We calculated the bulk modulus, minimum optical phonon frequency and Young's modulus of 15 crystals of three elements with MACE-MPA-0, running MACE 0.3.16, and the values are set out in the table below.

```
crystal,structure,bulk modulus (GPa),min. optical phonon at Γ (cm⁻¹),Young's modulus (GPa)
TaNb3C4,C2/m,346.58,103.61,477.96
TaVC2,P4/mmm,332.10,160.19,481.50
Nb2WMo2,Fmm2,273.38,71.38,232.21
AlCuRu2,Pmm2,207.25,84.76,202.20
Ta2Co3Ag,R-3m,206.62,-46.24,189.41
V3MoSi2,Fmm2,188.78,57.62,214.82
ZrAl5C6,C2/m,162.85,104.72,136.28
SrCu7O12,Im-3,153.09,123.87,145.78
CoPt2Si6,Immm,149.69,63.61,83.62
Ti2CoCu,P4/mmm,132.38,57.82,60.06
CoNi3Sn4,P2/m,108.87,64.58,113.11
Sc2InCo,P4/mmm,84.65,98.52,97.52
KSbO2,R-3m,71.49,-173.50,84.31
SrLaGa8,C2/m,47.82,25.79,57.69
Rb4ZrSe4,P-43m,15.40,32.16,21.58
```

Of all the crystals listed, TaVC2 had the highest Young's modulus and Rb4ZrSe4 the lowest. Where the Young's modulus was higher, the bulk modulus was mostly higher too. An exception was found in CoNi3Sn4 and CoPt2Si6. Although the Young's modulus was higher for CoNi3Sn4 (113.11 GPa) than for CoPt2Si6 (83.62 GPa), the bulk modulus of CoNi3Sn4 was lower: 108.87 GPa against 149.69 GPa. The comparison of Sc2InCo with Ti2CoCu gave one more exception. In spite of the higher Young's modulus of Sc2InCo, 97.52 GPa compared with 60.06 GPa, its bulk modulus of 84.65 GPa was lower than the 132.38 GPa of Ti2CoCu. The mean Young's modulus was 382.96 GPa for the 3 crystals that contain tantalum and 120.77 GPa for the others. In the table of phonon frequencies, a negative entry stood for an imaginary frequency, and such a frequency showed that the structure was not stable in this form.